## Films that contain tantalum, computed mean nearest-neighbour distance and surface energy

The table lists the mean nearest-neighbour distance and surface energy of 11 films that contain tantalum, calculated with EAM in LAMMPS.

| crystal | crystal structure | film | mean nearest-neighbour distance (Å) | surface energy (J/m²) |
|---|---|---|---|---|
| ZrTa2(100) | I4/mmm | 5.0 Å | 2.836 | 2.102 |
| Ta8Pt(100) | I4/mmm | 14.4 Å | 2.812 | 2.478 |
| TiTa(100) | Cmmm | 8.1 Å | 2.786 | 1.935 |
| Ta2W(010) | Fmmm | 9.2 Å | 2.770 | 2.159 |
| TaW(010) | Cmmm | 11.4 Å | 2.763 | 2.262 |
| TaWMo(010) | Fmm2 | 11.5 Å | 2.739 | 2.252 |
| Ta2WMo2(100) | C2/m | 19.6 Å | 2.735 | 2.375 |
| TaMo2(100) | Fmmm | 4.8 Å | 2.718 | 2.468 |
| TaAl2Ni(100) | I-4m2 | 5.7 Å | 2.652 | 1.287 |
| Ta2Ni(101) | I4/mcm | 5.8 Å | 2.545 | 2.297 |
| TaNi3(100) | Pmmn | 8.5 Å | 2.481 | 2.088 |

No clear relation between the mean nearest-neighbour distance and the surface energy is seen in this table.